### Calculated values of band gaps for crystals of space group I-42m that contain selenium

The table lists the band gaps of 7 crystals of space group I-42m that contain selenium, which we calculate with LDA in SIESTA 5.4.2. All structures have already been relaxed with PBE, and we use them as they are. We take the mean atomic mass from the formula, not from the calculations. Band gaps calculated with LDA usually come out smaller than measured band gaps.

```
crystal,band gap (eV),mean atomic mass (u)
Sc2ZnSe4,2.03,67.31
ZnAl2Se4,1.82,62.18
Y2ZnSe4,1.42,79.87
ZnGa2Se4,0.85,74.39
ZnIn2Se4,0.65,87.27
GaHgSe2,0.25,107.06
GaAuSe2,0.00,106.16
```

The band gap ranges from 0.00 eV for GaAuSe2 to 2.03 eV for Sc2ZnSe4. As a tendency, the table pairs a larger band gap with a lower mean atomic mass. Sc2ZnSe4 and ZnAl2Se4 go against this tendency: Sc2ZnSe4 has the larger band gap (2.03 eV against 1.82 eV), yet its mean atomic mass is higher, 67.31 u against 62.18 u. For the remaining crystals the mean band gap is 1.48 eV, while for the 3 that contain gallium it is 0.37 eV.